Calculations with PBEsol in Quantum ESPRESSO 7.5 supplied the volume per atom, density, band gap and effective electron mass shown below for 10 crystals that contain barium.

| crystal | volume per atom (Å³) | density (g/cm³) | band gap (eV) | electron mass (mₑ) |
|---|---|---|---|---|
| BaSr2Ti3O9 (P4/mmm) | 12.01 | 5.5 | 1.8 | 0.6 |
| Ba2SrTi3O9 (Pm) | 12.44 | 5.8 | 2.1 | 0.7 |
| BaSrO4 (P4/mmm) | 15.11 | 5.3 | 2.4 | 0.6 |
| BaSrZrTiO6 (Pmm2) | 13.41 | 5.7 | 2.5 | 0.6 |
| BaZr2SnO6 (Pmm2) | 14.51 | 6.1 | 2.8 | 0.8 |
| Ba2SrCaZr4O12 (I4/mmm) | 14.29 | 5.6 | 3.2 | 0.5 |
| BaCa3Zr4O12 (P-42m) | 13.41 | 5.0 | 3.7 | 0.9 |
| Ba2CaB2O6 (R-3m) | 13.63 | 4.8 | 4.3 | 0.5 |
| BaCl2 (Pnma) | 28.44 | 4.1 | 4.9 | 0.7 |
| Ba2Cl3F (Pn-3m) | 29.30 | 3.8 | 5.5 | 0.5 |

In this table the largest band gap belongs to Ba2Cl3F (5.5 eV) and the smallest to BaSr2Ti3O9 (1.8 eV). As a rule, though not without exceptions, the crystals whose band gap is larger have the lower density. One exception is BaZr2SnO6: its band gap of 2.8 eV is larger than the 1.8 eV of BaSr2Ti3O9, but its density, 6.1 g/cm³, is higher than that of BaSr2Ti3O9, 5.5 g/cm³. Among the entries, 5 crystals contain strontium. Their mean band gap is 2.4 eV, while that of the others is 4.2 eV.